Crystals of space group Pmmm that contain silicon: densities of states near the Fermi level

We used VASP with PBE to calculate the densities of states near the Fermi level of 13 crystals of space group Pmmm that contain silicon. The table shows the values. The crystal structures had been relaxed beforehand with PBEsol. The mean atomic mass is not a calculated result. It follows from the formula.

| crystal | DOS within 0.2 eV of the Fermi level (states/eV per atom) | mean atomic mass (u) |
|---|---|---|
| Hf2SiGe | 0.44 | 114.4 |
| ZrWSi2 | 0.55 | 82.8 |
| ZrTaSi2 | 0.53 | 82.1 |
| Zr2HfTaSi4 | 0.49 | 81.8 |
| ZrHfSi2 | 0.44 | 81.5 |
| Zr2TaNbSi4 | 0.44 | 71.1 |
| TaNbV2Si4 | 0.59 | 61.0 |
| ZrNbSi2 | 0.57 | 60.1 |
| HfTi2NbSi4 | 0.56 | 59.9 |
| Ti3TaSi4 | 0.60 | 54.6 |
| ZrVSi2 | 0.74 | 49.6 |
| Ti2ZnSi | 0.77 | 47.3 |
| ZrTi3Si4 | 0.57 | 43.4 |

There is a tendency for the density of states near the Fermi level to decrease as the mean atomic mass increases. Compare ZrWSi2 and Zr2TaNbSi4. The mean atomic mass is 82.8 u for ZrWSi2 and 71.1 u for Zr2TaNbSi4. The density of states near the Fermi level of ZrWSi2, 0.55 states/eV per atom, is nevertheless higher than that of Zr2TaNbSi4, 0.44 states/eV per atom. The density of states near the Fermi level decreases steadily down the group (ZrVSi2 0.74 states/eV per atom, ZrNbSi2 0.57 states/eV per atom, ZrTaSi2 0.53 states/eV per atom).